## Maximum atomic spin moment and defect formation energy for point defects in crystals that contain tantalum

Calculated values of maximum atomic spin moment and defect formation energy follow for 6 point defects in crystals that contain tantalum. Method: PBEsol. Program: Quantum ESPRESSO 7.5.

\begin{tabular}{lrrrr}
\hline
crystal & crystal structure & defect & max. spin moment of an atom (μB) & defect formation energy (eV) \\
\hline
TiTaO4 & Cmmm & Ti-on-Ta antisite, cell of 24 atoms & 0.27 & -1.5 \\
K3Ta2NbO9 & P4/mmm & F interstitial, cell of 31 atoms & 0.48 & 0.8 \\
LaTaO4 & C2/c & La vacancy, cell of 23 atoms & 0.51 & 14.3 \\
K2TaNbO6 & Fm-3m & Nb vacancy, cell of 39 atoms & 0.51 & 17.6 \\
Li2TaNbO6 & R3 & Li-on-Nb antisite, cell of 40 atoms & 0.74 & 12.6 \\
NaTaGeO5 & C2/c & Ta vacancy, cell of 31 atoms & 0.94 & 18.9 \\
\hline
\end{tabular}

The lowest defect formation energy is that of the Ti-on-Ta antisite in TiTaO4, −1.5 eV. The highest is that of the Ta vacancy in NaTaGeO5, 18.9 eV. As a rule, though with exceptions, a crystal with a larger maximum atomic spin moment here also has a higher defect formation energy. The Li-on-Nb antisite in Li2TaNbO6 goes against this. Its maximum atomic spin moment is larger than that of the Nb vacancy in K2TaNbO6 (0.74 μB against 0.51 μB), yet its defect formation energy is lower (12.6 eV against 17.6 eV).